We consider 14 crystals that contain arsenic. Their shear modulus, bulk modulus and mean nearest-neighbour distance were calculated with UPET 0.3.1 at the PET-OMAD-S level and are listed below.

| crystal | shear modulus (GPa) | bulk modulus (GPa) | mean nearest-neighbour distance (Å) |
|---|---|---|---|
| MgGeAsP (I2_12_12_1) | 26.8 | 60 | 2.41 |
| Ga3InAsN3 (Cm) | 42.2 | 88 | 2.00 |
| Ca4In4SbAs3 (R3m) | 30.1 | 43 | 2.86 |
| AlGaInAs3 (P3m1) | 30.5 | 60 | 2.49 |
| Al3Sb2As (Imm2) | 30.9 | 56 | 2.53 |
| GaAlAs2 (P4/mmm) | 26.6 | 78 | 2.64 |
| In2BAsP2 (Imm2) | 41.9 | 78 | 2.19 |
| In4B2As3P3 (P1) | 40.1 | 76 | 2.20 |
| Al2In2BiAs3 (Amm2) | 22.8 | 52 | 2.55 |
| GaB3As2N2 (P3m1) | 66.1 | 169 | 1.84 |
| GaIr2As (P-6m2) | 47.5 | 193 | 2.53 |
| Ca4In4Sb3As (R3m) | 28.6 | 39 | 2.93 |
| In2AsP (Pm) | 27.9 | 59 | 2.57 |
| Ga2In5As6N (R3m) | 26.8 | 60 | 2.47 |

The mean nearest-neighbour distance ranges from 1.84 Å for GaB3As2N2 to 2.93 Å for Ca4In4Sb3As. A tendency can be seen in the table: a higher bulk modulus mostly comes with a smaller mean nearest-neighbour distance. Not every pair follows this pattern. For GaIr2As the bulk modulus is 193 GPa and for In4B2As3P3 it is 76 GPa, so GaIr2As has the higher bulk modulus, yet the mean nearest-neighbour distance of GaIr2As, 2.53 Å, is larger than the 2.20 Å of In4B2As3P3. It should be kept in mind that such calculations do not establish whether every one of these crystals can be made. Some are known only on paper.